Computed density of states near the Fermi level and Fermi velocity for a set of crystals with the antifluorite structure

We calculated the density of states near the Fermi level and Fermi velocity of 13 crystals with the antifluorite structure with PBE as implemented in Elk, and the values are collected in the table. These calculations were performed on structures previously relaxed with PBEsol. The mean atomic mass column was determined from the composition alone and did not depend on the calculations.

| crystal | DOS within 0.2 eV of the Fermi level (states/eV per atom) | mean atomic mass (u) | mean Fermi velocity (×10⁵ m/s) |
|---|---|---|---|
| In2Cd | 0.38 | 114.0 | 13.1 |
| In2Pt | 0.38 | 141.6 | 11.4 |
| In2Au | 0.35 | 142.2 | 11.4 |
| Ga2Au | 0.30 | 112.1 | 11.3 |
| Al2Au | 0.30 | 83.6 | 10.9 |
| Ga2Pt | 0.38 | 111.5 | 10.6 |
| Al2Pt | 0.39 | 83.0 | 9.9 |
| Mg2Cd | 0.49 | 53.7 | 9.4 |
| Rh2P | 0.30 | 78.9 | 8.9 |
| Mg2Sb | 0.66 | 56.8 | 7.7 |
| Ir2B | 0.96 | 131.8 | 6.4 |
| Ir2N | 0.64 | 132.8 | 5.6 |
| Ti2Co | 0.96 | 51.6 | 2.9 |

The mean density of states near the Fermi level was 0.32 states/eV per atom among the 3 crystals that contain gold and 0.55 states/eV per atom among those that did not. The Fermi velocity tended to be lower where the density of states near the Fermi level was higher, with some exceptions. The trend was broken by In2Cd and Al2Au: although the density of states near the Fermi level was higher for In2Cd (0.38 states/eV per atom) than for Al2Au (0.30 states/eV per atom), the Fermi velocity of In2Cd was higher, at 13.1 ×10⁵ m/s against 10.9 ×10⁵ m/s.